## Young's modulus, formation energy, minimum direct gap and density of crystals that contain hafnium

Below are 12 crystals that contain hafnium with their Young's modulus, formation energy, minimum direct gap and density, each calculated with PBEsol using VASP. That a crystal appears here does not mean it can be made. Some exist only on paper, and these calculations do not decide the question.

| crystal | Young's modulus (GPa) | formation energy (eV/atom) | minimum direct gap (eV) | density (g/cm³) |
|---|---|---|---|---|
| HfSnSe2S2 (C2) | 17.6 | -0.651 | 1.091 | 4.94 |
| HfSnS4 (P2_1/m) | 64.1 | -0.886 | 0.581 | 5.81 |
| HfCdN2 (P3m1) | 169.9 | -0.913 | 1.141 | 9.88 |
| CsRbHfI6 (F-43m) | 15.1 | -1.432 | 2.001 | 5.09 |
| HfTiN2O (I4mm) | 119.8 | -2.180 | 1.333 | 5.80 |
| HfSn2O6 (I4/mmm) | 188.5 | -2.220 | 0.998 | 8.70 |
| HfSnO3 (cubic perovskite) | 226.1 | -2.526 | 1.698 | 8.35 |
| ZrHfGe2O8 (P-4m2) | 156.6 | -2.584 | 3.238 | 6.08 |
| HfSi2SnO8 (I-4m2) | 259.7 | -2.762 | 2.871 | 6.21 |
| ZrHfSiGeO8 (I-4m2) | 251.6 | -2.958 | 4.831 | 6.10 |
| BaCaHf2O6 (Fm-3m) | 264.7 | -3.413 | 3.562 | 7.53 |
| ZrHf3O8 (I-42m) | 202.9 | -3.617 | 4.362 | 9.61 |

The Young's modulus tends to be lower where the formation energy is higher. HfSi2SnO8 runs against this: its formation energy is higher than that of ZrHf3O8 (-2.762 eV/atom against -3.617 eV/atom), but its Young's modulus is higher (259.7 GPa against 202.9 GPa). The tendency also fails for HfSnS4 and CsRbHfI6. Although the formation energy of HfSnS4 is higher (-0.886 eV/atom against -1.432 eV/atom), its Young's modulus is higher (64.1 GPa against 15.1 GPa for CsRbHfI6). The Young's modulus ranges from 15.1 GPa for CsRbHfI6 to 264.7 GPa for BaCaHf2O6.